Films with (100) faces: electron affinity, ionisation energy and minimum direct gap

The electron affinity, ionisation energy and minimum direct gap of 11 films with (100) faces were calculated with LDA, using GPAW, and are collected in the table. Before these calculations, the structures were relaxed with r2SCAN.

```
crystal        crystal structure             film  electron affinity (eV)  ionisation energy (eV)  minimum direct gap (eV)
NaHS(100)                 P2_1/m           11.3 Å                     2.5                    5.13                      2.7
LiC(100)                    Immm            9.1 Å                     3.0                    6.19                      3.3
BPS4(100)                    I-4           10.6 Å                     3.2                    5.31                      2.2
Si2Sn(100)                 I-4m2  8.2 Å, H-capped                     3.9                    4.60                      0.7
Si4SnC(100)                 Imm2            3.6 Å                     4.0                    5.06                      1.2
Zn3TeSeS(100)               Imm2            6.1 Å                     4.1                    5.53                      1.5
Ga2Te5(100)                 I4/m            7.9 Å                     4.3                    5.57                      1.2
GaAlAs2(100)              Pmn2_1           12.2 Å                     4.4                    5.33                      1.0
GaInS3(100)                 C2/m            8.0 Å                     5.4                    6.72                      1.5
Zn2AgBO4(100)              I-42m            9.5 Å                     6.0                    6.67                      0.7
GeO2(100)                 rutile            8.9 Å                     6.5                    8.65                      2.2
```

At 8.65 eV, the ionisation energy of GeO2(100) is the highest in the table. That of Si2Sn(100), 4.60 eV, is the lowest. Where the ionisation energy is higher, the electron affinity is mostly larger too.

Compare LiC(100) with Si4SnC(100): the ionisation energy is 6.19 eV and 5.06 eV respectively, so LiC(100) has the higher ionisation energy, yet its electron affinity is smaller (3.0 eV against 4.0 eV). The tendency also fails for NaHS(100) and Si2Sn(100). Although NaHS(100) has the higher ionisation energy of the two (5.13 eV, against 4.60 eV for Si2Sn(100)), its electron affinity is smaller: 2.5 eV as opposed to 3.9 eV.